## Table of gap between filled and empty levels and maximum shift of a host atom for point defects in crystals that contain oxygen

The table lists gap between filled and empty levels and maximum shift of a host atom for 8 point defects in crystals that contain oxygen. All values were calculated with PBE+D3(BJ) in VASP 6.6.1.

```
crystal    crystal structure                                                                     defect  gap between filled and empty levels (eV)  max. shift of a host atom (Å)
LaIO                  P4/nmm                                               La vacancy, cell of 23 atoms                                      0.00                           0.28
ZnAl2SiO6              P-3m1                                        Al-on-Zn antisite, cell of 40 atoms                                      0.00                           0.15
MgPbO2                  P4mm                                                O vacancy, cell of 31 atoms                                      0.00                           0.18
NiO2                   P-3m1     Ni vacancy, −0.5% biaxial strain in the (0001) plane, cell of 26 atoms                                      0.07                           0.10
WMoO4                  P-6m2                                 O vacancy (next to 3 Mo), cell of 23 atoms                                      0.13                           0.04
SnPbO2                P4/nmm                                        Sn-on-Pb antisite, cell of 32 atoms                                      0.52                           0.06
CeZrS2O2                 R3m                                               Ce vacancy, cell of 23 atoms                                      0.78                           2.13
CdH2O2                 P-3m1  Cd interstitial, +1% biaxial strain in the (0001) plane, cell of 46 atoms                                      1.34                           2.12
```

Sorting these crystals by gap between filled and empty levels gives no clear order in maximum shift of a host atom.